The table below lists the change in volume per atom, density of states near the Fermi level and distance to the site's neighbours of 8 point defects in crystals that contain silicon, all calculated with PBEsol in the unnamed code.

| crystal | crystal structure | defect | change in volume (%) | DOS within 0.4 eV of the Fermi level (states/eV per atom) | mean distance to neighbours (Å) |
|---|---|---|---|---|---|
| NbSi2 | P6_422 | 16.7% Cr | -2.864 | 0.366 | 2.63 |
| Si11Pb | P3m1 | B-doped, cell of 48 atoms | -1.743 | 0.085 | 2.10 |
| TaSi2SnC2 | Imm2 | 25% N | -1.725 | 0.206 | 1.89 |
| Si2GeSnC2 | Imm2 | B-doped, cell of 30 atoms | -1.288 | 0.195 | 1.60 |
| Co3PtSi4 | R3 | 12.5% Ni | 0.231 | 0.572 | 2.58 |
| Ti2PtIrSi4 | Pm | Zr-doped, cell of 32 atoms | 1.224 | 0.459 | 2.65 |
| CeCo2Si2 | I4/mmm | La-doped, cell of 25 atoms | 1.259 | 1.256 | 3.09 |
| ThTc2Si2 | I4/mmm | Sn-doped, +1.6% biaxial strain in the (001) plane, cell of 25 atoms | 2.050 | 0.888 | 2.63 |

Next, compare change in volume per atom and density of states near the Fermi level. In this table, a larger change in volume per atom usually goes along with a higher density of states near the Fermi level. Looking closely, B-doped Si2GeSnC2 and NbSi2 with 16.7% Cr do not fit the pattern. The change in volume per atom is -1.288 % for B-doped Si2GeSnC2 and -2.864 % for NbSi2 with 16.7% Cr, while the density of states near the Fermi level is 0.195 states/eV per atom for B-doped Si2GeSnC2 and 0.366 states/eV per atom for NbSi2 with 16.7% Cr, so the density of states near the Fermi level of B-doped Si2GeSnC2 is lower. A quick scan shows that the density of states near the Fermi level ranges from 0.085 states/eV per atom for B-doped Si11Pb up to 1.256 states/eV per atom for La-doped CeCo2Si2.